# A look at band gaps in crystals that contain magnesium

For 9 crystals that contain magnesium, the band gaps shown below come from calculations with PBE, run in GPAW 26.7.0. These values rest on structures that had already been relaxed with a different method, PBEsol. The column for mean atomic mass is the exception here: it is read off the formula, not computed.

| crystal | band gap (eV) | mean atomic mass (u) |
|---|---|---|
| MgCo6Sn6 (P6/mmm) | 0.00 | 83.86 |
| Ba3SrMg2P3Cl3 (Cm) | 0.18 | 62.29 |
| Mg2GeSe2O2 (Cm) | 0.72 | 44.45 |
| MgSn2O5 (Cmcm) | 2.01 | 42.71 |
| Mg3AsP (Pmm2) | 1.26 | 35.76 |
| MgNiF4 (Cmmm) | 1.54 | 26.50 |
| Mg5ZnO6 (Cmmm) | 2.86 | 23.57 |
| MgBe2P2 (P-3m1) | 1.04 | 20.86 |
| MgF2 (Pa-3) | 7.06 | 20.77 |

Looking at band gap alone, MgF2 leads with 7.06 eV, and MgCo6Sn6 trails with 0.00 eV. Where the mean atomic mass is higher, the band gap is mostly smaller. Not every pair fits. With a mean atomic mass of 42.71 u, MgSn2O5 is ahead of MgBe2P2 at 20.86 u, but its band gap of 2.01 eV is larger than the 1.04 eV of MgBe2P2.